**Computed formation energy, volume per atom and lattice parameter b for crystals of space group Amm2 that contain tellurium**

All values below are calculated results, not measurements: formation energy, volume per atom and lattice parameter b of 8 crystals of space group Amm2 that contain tellurium, obtained with AM05 using SIESTA. These results don't establish that all the crystals can be made. A few exist only on paper.

```
crystal,formation energy (eV/atom),volume per atom (Å³),b (Å)
ZnCd3TeSe3,-0.469,28.128,8.57
Sn2Pb6Te5Se3,-0.444,31.823,8.96
ZnSnPb6Te5Se3,-0.397,30.794,8.87
ZnCd3Te2Se2,-0.387,29.550,8.80
Zn2Pb6Te5Se3,-0.345,30.317,8.90
ZnCd3Te3Se,-0.340,31.109,8.90
ZnCd3Te4,-0.277,32.656,9.04
Cd3PbTe4,-0.260,38.014,9.72
```

The largest lattice parameter b in the table belongs to Cd3PbTe4 (9.72 Å), the smallest to ZnCd3TeSe3 (8.57 Å). Volume per atom tends to follow lattice parameter b: the entries with a larger lattice parameter b mostly show a larger volume per atom. Compare Zn2Pb6Te5Se3 with ZnSnPb6Te5Se3: lattice parameter b 8.90 Å against 8.87 Å, so Zn2Pb6Te5Se3 has the larger lattice parameter b. Its volume per atom, 30.317 Å³, is still smaller than the 30.794 Å³ of ZnSnPb6Te5Se3.